Here are 10 elemental crystals, each with its density and volume per atom as calculated with RPBE+D3(BJ) in VASP.

| crystal | density (g/cm³) | volume per atom (Å³) |
|---|---|---|
| Sn (diamond) | 6.2 | 31.8 |
| Ge (diamond) | 5.7 | 21.1 |
| Si (diamond) | 2.5 | 18.5 |
| W (fcc) | 21.2 | 14.4 |
| Re (P6_3/mmc) | 23.0 | 13.4 |
| Ir (fcc) | 24.6 | 13.0 |
| Rh (fcc) | 13.8 | 12.4 |
| P (P4/mmm) | 4.3 | 12.0 |
| Ni (bcc) | 10.2 | 9.6 |
| C (P6_3/mmc) | 3.6 | 5.5 |

- Of all entries, Ir has the highest density (24.6 g/cm³) and Si the lowest density (2.5 g/cm³).
- The density and the volume per atom show no clear relation in this table.
- A quick rule: density equals the mean atomic mass divided by the volume per atom. Multiply by 1.6605 to go from u per Å³ to g/cm³.